Below are 9 crystals that contain phosphorus with their mean nearest-neighbour distance and band gap, as calculated using Quantum ESPRESSO with vdW-DF3-opt2.

| crystal | structure | mean nearest-neighbour distance (Å) | band gap (eV) |
|---|---|---|---|
| PH13C16O2 | P-1 | 1.20 | 1.107 |
| BP | zinc blende | 1.97 | 1.252 |
| Al2PN | P4/mmm | 2.31 | 0.000 |
| Ga4AsP3 | P-43m | 2.39 | 1.118 |
| Ga4SbP3 | P-43m | 2.42 | 0.302 |
| Ga4BiP3 | P-43m | 2.44 | 0.000 |
| AlGaSbP | P3m1 | 2.45 | 0.228 |
| AlGaBiP | P3m1 | 2.48 | 0.000 |
| AlP | rock salt | 2.53 | 0.000 |

Crystals with a larger mean nearest-neighbour distance mostly have a smaller band gap, though not in every case. One exception: AlGaSbP has the larger mean nearest-neighbour distance (2.45 Å against 2.31 Å for Al2PN), yet its band gap (0.228 eV) is larger than that of Al2PN (0.000 eV). Of the crystals in the table, 4 contain aluminium. Their mean band gap is 0.057 eV, compared with 0.756 eV for the remainder. Ga4AsP3 and Ga4SbP3 have nearly the same mean nearest-neighbour distance (2.39 Å and 2.42 Å) but clearly different band gaps (1.118 eV and 0.302 eV). Along the series Ga4AsP3 1.118 eV, Ga4SbP3 0.302 eV, Ga4BiP3 0.000 eV, one element moves down its group and the band gap falls at each step.